For 13 crystals of space group P3m1 that contain arsenic, the table gives the elastic constant C33, Young's modulus and mean nearest-neighbour distance, all calculated in UPET 0.3.1 at the PET-OMat-S level.

| crystal | C33 (GPa) | Young's modulus (GPa) | mean nearest-neighbour distance (Å) |
|---|---|---|---|
| VMoAs2 | 317.2 | 238.1 | 2.524 |
| B6Sb5As | 239.3 | 198.2 | 2.229 |
| Ga2InAsN2 | 198.9 | 104.6 | 2.066 |
| Al2BAs2P | 192.0 | 126.5 | 2.253 |
| AlGa5SbAs5 | 122.0 | 85.6 | 2.508 |
| Al2InSbAs2 | 107.7 | 75.0 | 2.536 |
| GaIn2As3 | 101.5 | 70.0 | 2.587 |
| ZnSnAs2 | 98.4 | 64.9 | 2.550 |
| AlIn5Sb3As3 | 83.0 | 52.7 | 2.701 |
| In3SbAs2 | 82.3 | 51.6 | 2.722 |
| Mg2HgAs2 | 81.1 | 39.0 | 2.752 |
| Mg2AsI | 76.2 | 39.3 | 2.721 |
| Cd2AsCl | 23.1 | 21.7 | 2.649 |

The Young's modulus ranges from 21.7 GPa for Cd2AsCl up to 238.1 GPa for VMoAs2. The Young's modulus and the elastic constant C33 mostly move together, so a higher Young's modulus usually means a higher elastic constant C33. Not every pair fits. The Young's modulus of Al2BAs2P is higher than that of Ga2InAsN2 (126.5 GPa against 104.6 GPa), and still the elastic constant C33 of Al2BAs2P is lower (192.0 GPa against 198.9 GPa).